### Maximum zone-centre phonon frequency without LO shift and formation energy of crystals of space group P-62m that contain nitrogen

Using the unnamed code and PBE, the maximum zone-centre phonon frequency without LO shift and formation energy were calculated for 6 crystals of space group P-62m that contain nitrogen. The results are tabulated below. The mean atomic mass given in the table is derived from the composition alone.

```
crystal    max. phonon at Γ, no LO shift (cm⁻¹)  formation energy (eV/atom)  mean atomic mass (u)
Ba2H3Se6N                               2258.59                      -0.490                 63.79
ZrHf5N6                                  631.44                      -1.644                 88.98
TaNb5N6                                  593.47                      -1.137                 60.79
Ta2WN3                                   649.43                      -0.837                 97.96
ZrTa2N3                                  700.63                      -1.242                 82.52
Ba2H3S6N                                2562.75                      -0.623                 40.34
```

Of all entries, Ba2H3Se6N shows the highest formation energy (-0.490 eV/atom). At the other end stands ZrHf5N6, with -1.644 eV/atom. In general, the formation energy rises with the maximum zone-centre phonon frequency without LO shift, though not in every case. One departure concerns ZrHf5N6 and TaNb5N6. The maximum zone-centre phonon frequency without LO shift is 631.44 cm⁻¹ for ZrHf5N6 and 593.47 cm⁻¹ for TaNb5N6, while the formation energy is -1.644 eV/atom and -1.137 eV/atom respectively, so the formation energy of ZrHf5N6 is lower despite the higher maximum zone-centre phonon frequency without LO shift.